Calculated values of elastic constant C12, longitudinal speed of sound and elastic constant C11 are given for 18 crystals that contain antimony. All calculations were carried out in VASP 6.6.1 at the r2SCAN+D3(BJ) level.

```
crystal	C12 (GPa)	longitudinal speed of sound (km/s)	C11 (GPa)
BSb (zinc blende)	59.53	6.1	200.78
Al3GaSb2P2 (P-4m2)	29.53	5.7	137.71
Al2SbAs (P-4m2)	25.97	5.4	125.43
Ga2SbAs (P-4m2)	23.17	4.6	121.08
GaSb (wurtzite)	39.77	4.3	105.53
AlSb (wurtzite)	39.37	4.9	104.86
AlSb (Pa-3)	33.17	4.8	104.68
Al4Sb3P (P-43m)	47.65	5.4	98.35
BiSb7 (R3m)	25.61	3.2	97.10
InAlSb2 (P3m1)	36.39	4.2	90.95
AlGaInSb3 (P3m1)	35.51	4.1	90.15
In2SbAs (P-4m2)	25.85	3.9	89.03
AlSb (zinc blende)	42.75	4.9	87.91
AlGaIn2Sb4 (P3m1)	34.86	4.0	87.56
GaSb (zinc blende)	38.92	4.2	85.62
Mg3Sb2 (P-3m1)	41.88	4.3	85.37
GaInSb2 (P3m1)	34.43	3.8	84.01
InSb (zinc blende)	35.50	3.7	65.66
```

The highest longitudinal speed of sound in the table is found for BSb (6.1 km/s), the lowest for BiSb7 (3.2 km/s). For most crystals in the table, a higher longitudinal speed of sound is accompanied by a higher elastic constant C11. One deviation is found for Mg3Sb2 and BiSb7. The longitudinal speed of sound is 4.3 km/s for Mg3Sb2 and 3.2 km/s for BiSb7, while the elastic constant C11 is 85.37 GPa and 97.10 GPa, so the elastic constant C11 of Mg3Sb2 is lower despite its higher longitudinal speed of sound. The series BSb 6.1 km/s, AlSb (zinc blende) 4.9 km/s, GaSb (zinc blende) 4.2 km/s, InSb 3.7 km/s differs only in one element, taken from successive periods of the same group. The longitudinal speed of sound becomes smaller at every step. Of the crystals listed, 6 contain indium. Their mean longitudinal speed of sound is 4.0 km/s, against 4.8 km/s for the remaining entries.